# Crystals of space group P6_3/mmc and their calculated volume per atom and density

The table below lists the volume per atom and density of 15 crystals of space group P6_3/mmc, calculated at the PBE level with VASP. The mean atomic mass is not a calculated result but follows directly from the chemical formula.

| crystal | volume per atom (Å³) | density (g/cm³) | mean atomic mass (u) |
|---|---|---|---|
| Ir2Si | 13.91 | 16.41 | 137.51 |
| Rh3Re | 14.15 | 14.52 | 123.74 |
| Rh3W | 14.35 | 14.25 | 123.14 |
| TaPbS2 | 22.19 | 8.46 | 113.07 |
| MnZn3 | 14.13 | 7.38 | 62.77 |
| TiCd2 | 20.55 | 7.34 | 90.90 |
| Ti2SnC | 15.09 | 6.23 | 56.61 |
| PbS | 33.00 | 6.02 | 119.63 |
| SrIn2 | 30.57 | 5.75 | 105.75 |
| BaSrMn2O6 | 12.67 | 5.65 | 43.08 |
| Ag2CO3 | 14.25 | 5.35 | 45.96 |
| CsPdCl3 | 28.67 | 4.00 | 69.14 |
| RbVBr3 | 32.26 | 3.87 | 75.22 |
| Na3Bi | 31.55 | 3.66 | 69.49 |
| NaLiO | 10.89 | 2.33 | 15.31 |

- Among the crystals in the table, Ir2Si has the highest density (16.41 g/cm³), whereas NaLiO has the lowest (2.33 g/cm³).
- The mean atomic mass and the density tend to increase together, so that crystals whose mean atomic mass is higher mostly show a higher density.
- This trend does not hold for every pair, however. Of SrIn2 and MnZn3, SrIn2 has the higher mean atomic mass (105.75 u against 62.77 u), yet its density (5.75 g/cm³) is lower than that of MnZn3 (7.38 g/cm³).
- Despite heavier atoms, SrIn2 is less dense than MnZn3. The reason is its larger volume per atom, 30.57 Å³ compared with 14.13 Å³ for MnZn3.